**Calculated defect formation energy, maximum shift of a host atom and outward shift of the neighbours of cadmium vacancies**

Here we list 14 cadmium vacancies together with their defect formation energy, maximum shift of a host atom and outward shift of the neighbours. The values are results of r2SCAN calculations that we run in the unnamed code.

| crystal | crystal structure | defect | defect formation energy (eV) | max. shift of a host atom (Å) | mean outward shift of neighbours (Å) |
|---|---|---|---|---|---|
| ScInCdO4 | R3m | Cd vacancy, cell of 48 atoms | 6.01 | 0.1 | 0.01 |
| Cd5TeSe2S2 | I-4m2 | Cd vacancy (next to 4 S), cell of 29 atoms | 4.29 | 0.2 | 0.00 |
| Cd6TeSe2S3 | Cm | Cd vacancy (site 6 of 6), cell of 35 atoms | 3.91 | 0.2 | −0.07 |
| ZnCd6Se3S4 | R3m | Cd vacancy (site 4 of 6), cell of 41 atoms | 4.43 | 0.1 | −0.07 |
| Zn2Cd2SeS3 | P3m1 | Cd vacancy (site 1 of 2), cell of 31 atoms | 4.18 | 0.1 | −0.10 |
| Cd3Hg2S5 | R3m | Cd vacancy (site 3 of 3), cell of 29 atoms | 4.22 | 0.2 | −0.11 |
| CdHgS2 | R3m | Cd vacancy, cell of 27 atoms | 4.19 | 0.2 | −0.12 |
| Zn2Cd2HgS5 | R3m | Cd vacancy (site 2 of 2), cell of 29 atoms | 3.98 | 0.2 | −0.15 |
| CdTe | wurtzite | Cd vacancy, cell of 35 atoms | 2.97 | 0.3 | −0.20 |
| Zn2Cd5Se6S | R3m | Cd vacancy (site 5 of 5), cell of 41 atoms | 3.71 | 0.3 | −0.22 |
| ZnCd5Te5S | P3m1 | Cd vacancy (site 3 of 5), cell of 35 atoms | 2.94 | 0.3 | −0.23 |
| Zn3Cd2Se4S | R3m | Cd vacancy (next to 4 Se), cell of 29 atoms | 3.39 | 0.3 | −0.24 |
| ZnCd3Te2S2 | Cmm2 | Cd vacancy (site 1 of 2), cell of 31 atoms | 2.67 | 0.7 | −0.31 |
| Zn2Cd3TeSe4 | Imm2 | Cd vacancy (next to 2 Se and 2 Te), cell of 29 atoms | 2.40 | 0.9 | −0.36 |

Crystals with a larger outward shift of the neighbours mostly have a higher defect formation energy as well. The tendency does not hold for the Cd vacancy in Cd6TeSe2S3 and the Cd vacancy in CdHgS2. With −0.07 Å against −0.12 Å, the Cd vacancy in Cd6TeSe2S3 has the larger outward shift of the neighbours, yet its defect formation energy (3.91 eV) is lower than that of the Cd vacancy in CdHgS2 (4.19 eV). The outward shift of the neighbours ranges from −0.36 Å for the Cd vacancy in Zn2Cd3TeSe4 to 0.01 Å for the Cd vacancy in ScInCdO4. A mean outward shift of the neighbours of −0.21 Å holds for the 8 crystals that contain zinc, against −0.08 Å for the remaining ones.